Here are calculated values for 15 point defects in crystals that contain tin, covering maximum gap near the Fermi level and maximum shift of a host atom, obtained with r2SCAN using VASP 6.6.1.

| crystal | crystal structure | defect | max. gap near the Fermi level (eV) | max. shift of a host atom (Å) |
|---|---|---|---|---|
| Si3SnO8 | C2 | O vacancy (site 1 of 4), cell of 23 atoms | 3.862 | 0.76 |
| Ba2ZrSnO6 | P4/mmm | Ba interstitial, cell of 31 atoms | 1.799 | 0.60 |
| SnSiO4 | P2_1 | O vacancy (site 2 of 4), cell of 23 atoms | 3.426 | 0.58 |
| Sr2SnS4 | Ama2 | S vacancy (3-fold site), cell of 27 atoms | 2.494 | 0.38 |
| TiCd2SnO6 | R3 | H interstitial, cell of 41 atoms | 2.711 | 0.35 |
| SiGe2SnO8 | Imm2 | O vacancy (site 3 of 4), cell of 35 atoms | 2.345 | 0.34 |
| Cs2SnI6 | Fm-3m | I vacancy, cell of 35 atoms | 1.921 | 0.27 |
| ZrSi3GeSnN8 | R3m | N vacancy (next to 3 Si and 1 Sn), cell of 27 atoms | 1.079 | 0.20 |
| HfSnS4 | Imma | H interstitial, cell of 25 atoms | 0.759 | 0.20 |
| HfGe2SnO8 | Cmm2 | Hf-on-Ge antisite (site 2 of 2), cell of 24 atoms | 3.084 | 0.15 |
| Hf2Sn2SeS7 | Cm | Se-on-S antisite (site 1 of 5), cell of 24 atoms | 0.476 | 0.14 |
| Zr2Sn2Se3S5 | Cm | Se-on-Sn antisite (next to 4 S and 2 Se), cell of 24 atoms | 0.337 | 0.14 |
| SiGe3Sn2N8 | Pm | Si-on-Ge antisite (site 1 of 3), cell of 28 atoms | 1.903 | 0.13 |
| PtSnSeS3 | Ima2 | Se-on-S antisite (next to 2 Pt and 1 Sn), cell of 24 atoms | 0.631 | 0.04 |
| Sn4Se3S5 | R3m | S-on-Se antisite, cell of 24 atoms | 0.985 | 0.03 |

The O vacancy in Si3SnO8 has the largest maximum gap near the Fermi level in the table at 3.862 eV, while the Se-on-Sn antisite in Zr2Sn2Se3S5 has the smallest at 0.337 eV. There is a general tendency for the maximum gap near the Fermi level to be larger where the maximum shift of a host atom is larger, with some exceptions. This does not hold for the Ba interstitial in Ba2ZrSnO6 and the Hf-on-Ge antisite in HfGe2SnO8: the maximum shift of a host atom of the Ba interstitial in Ba2ZrSnO6 is larger (0.60 Å compared with 0.15 Å), but its maximum gap near the Fermi level is smaller, 1.799 eV against 3.084 eV.